**Worked example: effective electron mass and effective hole mass of single layers**

The table below lists the effective electron mass and effective hole mass of 10 single layers, all calculated with LDA in SIESTA. The atomic positions and cell shapes come from an earlier relaxation with r2SCAN+D3(BJ).

| crystal | electron mass (mₑ) | hole mass (mₑ) |
|---|---|---|
| GaTeCl | 0.30 | 0.32 |
| W4Se7S | 0.37 | 0.46 |
| In2SeS | 0.19 | 3.62 |
| In2TeSe | 0.16 | 3.83 |
| InTe | 0.14 | 3.23 |
| CrGeTe3 | 0.68 | 0.19 |
| HfSeS | 0.33 | 0.18 |
| GaSe | 0.26 | 0.88 |
| GaIn3Te4 | 0.16 | 3.02 |
| Hf2Se3S | 0.34 | 0.18 |

Splitting the table helps: the 4 crystals that contain indium average 3.42 mₑ in effective hole mass, while the others average 0.37 mₑ. On the whole, the effective hole mass decreases as the effective electron mass increases. Check W4Se7S and HfSeS for yourself. W4Se7S has the larger effective electron mass (0.37 mₑ, against 0.33 mₑ for HfSeS), yet its effective hole mass (0.46 mₑ) is larger than that of HfSeS (0.18 mₑ).